The table gives calculated values for 12 sheets that contain antimony. It shows the band gap and layer spacing. We used r2SCAN+rVV10 in the unnamed plane-wave code for all of them.

```
crystal                       form  band gap (eV)  layer spacing (Å)
BiSbTe3                   3 layers           0.61             10.446
Bi3SbTe6                  2 layers           0.81             10.509
Bi3SbTe5Se                2 layers           0.75             10.390
BiSb5Te6Se3               2 layers           0.61             10.202
Ge2Sb4Te7Se               2 layers           0.00             14.034
Bi4Sb2Te8S                2 layers           0.70             10.409
BiSbSe3                   2 layers           0.63              9.739
Al3GaSbN3                 2 layers           0.00             13.796
SiSbTe3                   4 layers           0.83              7.170
Sb4Te4SeS                 2 layers           0.67             10.254
MnSb2F12                  2 layers           2.62              8.160
ScGe2SbS5    turned 180°, S over S           0.00             16.011
```

The layer spacing and the band gap tend to move in opposite directions. A crystal with a larger layer spacing usually has a smaller band gap. Compare Bi3SbTe6 with BiSb5Te6Se3. The layer spacing is larger for Bi3SbTe6 (10.509 Å) than for BiSb5Te6Se3 (10.202 Å). But the band gap of Bi3SbTe6 (0.81 eV) is larger than that of BiSb5Te6Se3 (0.61 eV).